# Computed band gap, lattice parameter a and Young's modulus of crystals with the zinc-blende structure

For 8 crystals with the zinc-blende structure, band gap, lattice parameter a and Young's modulus were calculated with PBEsol in VASP 6.6.1 and are given in the table. The mean atomic mass came from the formula, not from the calculations.

```json
[
  {"crystal": "TlAs", "band gap (eV)": 0.000, "mean atomic mass (u)": 140, "a (Å)": 6.2389, "Young's modulus (GPa)": 51.7},
  {"crystal": "CaTe", "band gap (eV)": 2.956, "mean atomic mass (u)": 84, "a (Å)": 7.0152, "Young's modulus (GPa)": 8.6},
  {"crystal": "CsF", "band gap (eV)": 4.736, "mean atomic mass (u)": 76, "a (Å)": 6.5061, "Young's modulus (GPa)": 6.3},
  {"crystal": "NiSe", "band gap (eV)": 0.000, "mean atomic mass (u)": 69, "a (Å)": 5.2500, "Young's modulus (GPa)": 32.2},
  {"crystal": "ZrC", "band gap (eV)": 0.408, "mean atomic mass (u)": 52, "a (Å)": 5.0487, "Young's modulus (GPa)": 96.6},
  {"crystal": "NiS", "band gap (eV)": 0.000, "mean atomic mass (u)": 45, "a (Å)": 4.9664, "Young's modulus (GPa)": 54.0},
  {"crystal": "CuO", "band gap (eV)": 0.000, "mean atomic mass (u)": 40, "a (Å)": 4.4563, "Young's modulus (GPa)": 54.6},
  {"crystal": "NiO", "band gap (eV)": 0.000, "mean atomic mass (u)": 37, "a (Å)": 4.3994, "Young's modulus (GPa)": 61.4}
]
```

On the whole, a higher Young's modulus went with a smaller lattice parameter a in this table. ZrC and CuO did not fit the tendency. ZrC had the higher Young's modulus, 96.6 GPa against 54.6 GPa, and still the larger lattice parameter a, 5.0487 Å against 4.4563 Å.